**Computed band gaps of some crystals that contain arsenic**

The table below lists the band gaps of 13 crystals that contain arsenic, as calculated with SCAN in GPAW 26.7.0. The geometries were not relaxed with the method used here but beforehand with PBEsol. The mean atomic mass follows from the formula of each crystal and is not among the calculated results.

| crystal | structure | mean atomic mass (u) | band gap (eV) |
|---|---|---|---|
| InAs | rock salt | 95 | 0.000 |
| Ag6AsP | P4/mmm | 94 | 0.000 |
| InBSbAs | Pmm2 | 81 | 0.000 |
| AlGa3Sb2As2 | P3m1 | 79 | 0.000 |
| Ga4Sb2AsP | Cm | 79 | 0.397 |
| Ga4SbAs2P | P1 | 73 | 0.371 |
| LaFeAsO | P4/nmm | 71 | 0.000 |
| Al2Ga4SbAs5 | P3m1 | 69 | 0.000 |
| Al2SbAs | R3m | 63 | 0.812 |
| Ga2AsP | R3m | 61 | 1.411 |
| AlGa2As2P | Cm | 58 | 1.717 |
| Ga4AsP3 | P-43m | 56 | 1.532 |
| Al2GaAsP2 | P3m1 | 43 | 1.486 |

- On the whole, the mean atomic mass is lower where the band gap is larger, though the tendency is not without exceptions.
- The tendency has exceptions. One is Ga4Sb2AsP, which has a larger band gap than Al2Ga4SbAs5 (0.397 eV against 0.000 eV) but a mean atomic mass of 79 u, higher than the 69 u of Al2Ga4SbAs5.
- Among the crystals listed, 7 contain phosphorus. Their band gap averages 0.988 eV, compared with 0.135 eV for the others.